Calculated density and volume per atom for crystals of space group Cm

Below you will find density and volume per atom of 10 crystals of space group Cm. The numbers come from PET-MAD-S 1.6 calculations run in UPET 0.3.1. The average atomic mass needs no calculation of this kind, since the formula fixes it.

| crystal | density (g/cm³) | volume per atom (Å³) | mean atomic mass (u) |
|---|---|---|---|
| Ag2HgSiTeSe3 | 6.186 | 27.141 | 101.1 |
| Cu3I2Br | 5.654 | 25.667 | 87.4 |
| In4As2PN | 5.641 | 24.070 | 81.8 |
| MgCdTeS | 4.299 | 28.618 | 74.1 |
| AlGa3P4 | 3.673 | 20.347 | 45.0 |
| InB3As2P2 | 4.803 | 15.517 | 44.9 |
| Y3AlGaN5 | 5.727 | 12.568 | 43.3 |
| Mg5Se2S3 | 2.588 | 24.100 | 37.6 |
| Al3GaS6 | 3.013 | 18.905 | 34.3 |
| B2AsN | 4.880 | 9.404 | 27.6 |

Sorting by volume per atom mostly sorts by mean atomic mass as well: crystals with a larger volume per atom generally show a higher mean atomic mass. MgCdTeS and Cu3I2Br are a case where it does not hold. MgCdTeS has 28.618 Å³ for volume per atom and Cu3I2Br has 25.667 Å³, yet the mean atomic mass of MgCdTeS is lower, at 74.1 u against 87.4 u.